### Calculated values of gap between filled and empty levels, defect formation energy and maximum shift of a host atom for oxygen interstitials

Calculations with PBEsol in VASP supply the gap between filled and empty levels, defect formation energy and maximum shift of a host atom of 11 oxygen interstitials, and the table collects the results.

```
crystal    crystal structure                                                                      defect  gap between filled and empty levels (eV)  defect formation energy (eV)  max. shift of a host atom (Å)
ZrO2                  rutile                                            O interstitial, cell of 25 atoms                                     3.645                           6.2                          0.710
HfSi4GeN8                I-4                                            O interstitial, cell of 29 atoms                                     2.480                          -0.2                          0.499
NbPO5                 P4/nmm                                            O interstitial, cell of 29 atoms                                     2.014                           1.6                          0.513
CeO2                fluorite                                            O interstitial, cell of 25 atoms                                     1.734                           7.0                          0.169
MgZn2O3                 P3m1                                            O interstitial, cell of 37 atoms                                     1.227                           1.3                          0.757
Ge3Sn3N8                  R3                                            O interstitial, cell of 29 atoms                                     0.769                          -0.7                          0.577
B3P2N                   Imm2                                            O interstitial, cell of 31 atoms                                     0.555                           0.5                          0.555
GaInN2                  P3m1                                            O interstitial, cell of 37 atoms                                     0.394                           0.3                          0.608
Si5Ge                     Cm                                            O interstitial, cell of 37 atoms                                     0.322                          -3.2                          0.341
MgGeN2                  P3m1  O interstitial, +1.6% biaxial strain in the (0001) plane, cell of 37 atoms                                     0.263                          -0.4                          0.603
Mg2Si           antifluorite                                            O interstitial, cell of 25 atoms                                     0.000                          -3.3                          0.350
```

Crystals with a larger gap between filled and empty levels tend to have a higher defect formation energy as well, although this is a tendency rather than a strict rule. Compare the O interstitial in HfSi4GeN8 with the O interstitial in MgZn2O3: the O interstitial in HfSi4GeN8 has the larger gap between filled and empty levels, 2.480 eV against 1.227 eV, while its defect formation energy of -0.2 eV is lower than the 1.3 eV of the O interstitial in MgZn2O3. The defect formation energy ranges from -3.3 eV for the O interstitial in Mg2Si up to 7.0 eV for the O interstitial in CeO2, so these two crystals mark the lowest and the highest defect formation energy in the table.

Each defect here is neutral, and its energy is calculated for atoms exchanged with the pure elements.